Crystals of space group F-43m: volume per atom and Fermi velocity

The following table gives volume per atom and Fermi velocity for 10 crystals of space group F-43m. Each value is a calculated one. The method is PBE, and the program is Quantum ESPRESSO 7.5.

| crystal | volume per atom (Å³) | mean Fermi velocity (×10⁵ m/s) |
|---|---|---|
| AlCu2Ag | 14.1 | 12.323 |
| Cu2AuSn | 16.6 | 10.269 |
| Li2AgPb | 19.1 | 9.842 |
| AlCdNiCu | 14.4 | 8.321 |
| NiCuAgSn | 15.4 | 8.016 |
| AlCuAgRh | 14.5 | 6.739 |
| TiNbRuMo | 15.7 | 3.951 |
| HfVMnOs | 14.7 | 3.747 |
| TiNbAlMo | 16.5 | 2.108 |
| CoNi2Ru | 12.0 | 1.789 |

In this set, the Fermi velocity does not follow the volume per atom in any clear way. With 16.6 Å³ and 16.5 Å³, Cu2AuSn and TiNbAlMo hardly differ in volume per atom. In Fermi velocity they clearly do, with 10.269 ×10⁵ m/s and 2.108 ×10⁵ m/s.